Using SIESTA with revPBE, we calculated the elastic constants C33 of 8 crystals of two elements. The table summarizes the values. Unlike the other columns, the mean atomic mass comes from the formula alone, not from the calculations.

| crystal | structure | C33 (GPa) | mean atomic mass (u) |
|---|---|---|---|
| SiC | wurtzite | 537 | 20 |
| SiC | P6_3mc | 532 | 20 |
| ZrO2 | rutile | 422 | 41 |
| AlAs | wurtzite | 138 | 51 |
| Al2Ru | P4/mmm | 312 | 52 |
| AlSb | wurtzite | 103 | 74 |
| Al2Ir | P4/mmm | 382 | 82 |
| CdPd | WC type | 180 | 109 |

The highest elastic constant C33 in the table belongs to SiC (wurtzite) (537 GPa), and the lowest belongs to AlSb (103 GPa). In most cases, a higher elastic constant C33 goes together with a lower mean atomic mass. Compare Al2Ir and AlAs: the elastic constant C33 is higher for Al2Ir (382 GPa as opposed to 138 GPa), yet the mean atomic mass of Al2Ir is higher, at 82 u against 51 u. Splitting the table by whether the crystals contain aluminium gives 4 crystals with a mean elastic constant C33 of 234 GPa, and a mean of 418 GPa for the rest.